## Computed band gap and net spin moment per atom in sheets that contain tellurium

For 7 sheets that contain tellurium, the band gap and net spin moment per atom were calculated with LDA in CP2K, and the results are collected in the table. The geometries come from an earlier relaxation with PBE+D3(BJ).

```json
[
  {"crystal": "MnBiSbTe4", "form": "single layer", "band gap (eV)": 0.5, "net moment per atom (μB)": 0.71},
  {"crystal": "MnBi2Te4", "form": "parallel, Te over a deeper Te", "band gap (eV)": 0.5, "net moment per atom (μB)": 0.71},
  {"crystal": "MnInBiTe4", "form": "2 layers", "band gap (eV)": 0.0, "net moment per atom (μB)": 0.69},
  {"crystal": "CrGeTe3", "form": "2 layers", "band gap (eV)": 0.3, "net moment per atom (μB)": 0.60},
  {"crystal": "CrSiTe3", "form": "2 layers", "band gap (eV)": 0.5, "net moment per atom (μB)": 0.60},
  {"crystal": "VTeSe", "form": "4 layers", "band gap (eV)": 0.0, "net moment per atom (μB)": 0.29},
  {"crystal": "CrMoGe2Te6", "form": "2 layers", "band gap (eV)": 0.0, "net moment per atom (μB)": 0.00}
]
```

On the whole, the band gap and the net spin moment per atom rise together: where the band gap is larger, the net spin moment per atom is mostly larger too. CrGeTe3 and MnInBiTe4 go against this tendency. The band gap of CrGeTe3 is larger (0.3 eV against 0.0 eV), while its net spin moment per atom is smaller: 0.60 μB against 0.69 μB. On average, the net spin moment per atom is 0.70 μB for the 3 crystals that contain bismuth and 0.37 μB for the rest.